Listed here are 16 films with (11-20) faces with their minimum direct gap, ionisation energy and surface energy relative to the bulk and H2. The values come from calculations with PBE, run in GPAW 26.7.0.

| crystal | crystal structure | film | minimum direct gap (eV) | ionisation energy (eV) | surface energy against bulk and H2 (J/m²) |
|---|---|---|---|---|---|
| SiSn(11-20) | P3m1 | 8.5 Å, H-capped | 1.056 | 4.57 | 0.08 |
| SiGe(11-20) | P-3m1 | 9.9 Å, H-capped | 1.296 | 4.59 | 0.22 |
| Si3Sn(11-20) | R3m | 8.1 Å, H-capped | 1.184 | 4.70 | 0.10 |
| SiGe3Sn2(11-20) | P3m1 | 6.4 Å, H-capped | 1.374 | 4.70 | 0.29 |
| Si5Sn(11-20) | P3m1 | 8.0 Å, H-capped | 1.200 | 4.71 | 0.07 |
| Si5Ge(11-20) | P3m1 | 7.8 Å, H-capped | 1.236 | 4.73 | 0.15 |
| GeSn3(11-20) | P3m1 | 9.1 Å, H-capped | 0.597 | 4.73 | 0.40 |
| Si3Ge2Sn(11-20) | P3m1 | 6.1 Å, H-capped | 1.459 | 4.77 | 0.16 |
| Si2Ge(11-20) | P3m1 | 5.9 Å, H-capped | 1.520 | 4.80 | 0.19 |
| SiGe5(11-20) | P3m1 | 4.0 Å, H-capped | 2.089 | 4.97 | 0.28 |
| SiGe2Sn(11-20) | R3m | 4.2 Å, H-capped | 1.972 | 5.01 | 0.25 |
| Si2GeSn(11-20) | R3m | 4.1 Å, H-capped | 1.975 | 5.04 | 0.17 |
| SiGe3(11-20) | P3m1 | 6.0 Å, H-capped | 2.211 | 5.04 | 0.28 |
| SiC(11-20) | wurtzite | 9.3 Å, H-capped | 2.862 | 5.08 | -0.05 |
| Si3Ge(11-20) | R3m | 3.9 Å, H-capped | 2.126 | 5.09 | 0.17 |
| SiGeSn2(11-20) | P3m1 | 4.3 Å, H-capped | 2.510 | 5.33 | 0.19 |

Across these crystals, surface energies relative to the bulk and H2 and minimum direct gaps vary without evident connection. Split by whether they contain germanium, the crystals give mean surface energies relative to the bulk and H2 of 0.23 J/m² for the 12 that do and 0.05 J/m² for the others.